We calculated the density of states near the Fermi level and work function of 13 films with (001) faces with LDA. The calculations used CP2K 2026.2. The table gives the results. The structures come from an earlier relaxation with PBE.

```
crystal,crystal structure,film,DOS within 0.2 eV of the Fermi level (states/eV per atom),work function (eV)
Al12Mo(001),Im-3,7.6 Å,0.391,4.19
Sc5PN4(001),I4/m,7.1 Å,0.025,4.23
MoO2(001),P4_2/mnm,8.0 Å,0.584,4.51
AlCo(001),P2_13,6.9 Å,1.204,4.58
GaHg(001),P2_13,5.7 Å,0.375,4.61
MnB(001),Pnma,6.2 Å,0.795,4.67
Ga2Ni3Sb2(001),C2/m,5.1 Å,0.833,4.68
CuAgSn(001),I4/mmm,19.2 Å,0.330,4.69
TiSiGe(001),P2/c,12.1 Å,0.596,4.78
V2Cl(001),C222,17.2 Å,1.473,4.88
Cu(001),fcc,16.3 Å,0.308,4.92
MnP(001),Pnma,8.8 Å,0.667,5.03
MoP4(001),C2/c,8.2 Å,0.391,5.24
```

We find no clear link between work function and density of states near the Fermi level in these crystals. With similar work functions of 4.58 eV and 4.61 eV, AlCo(001) and GaHg(001) still differ in density of states near the Fermi level, at 1.204 states/eV per atom and 0.375 states/eV per atom. The work function ranges from 4.19 eV for Al12Mo(001) to 5.24 eV for MoP4(001).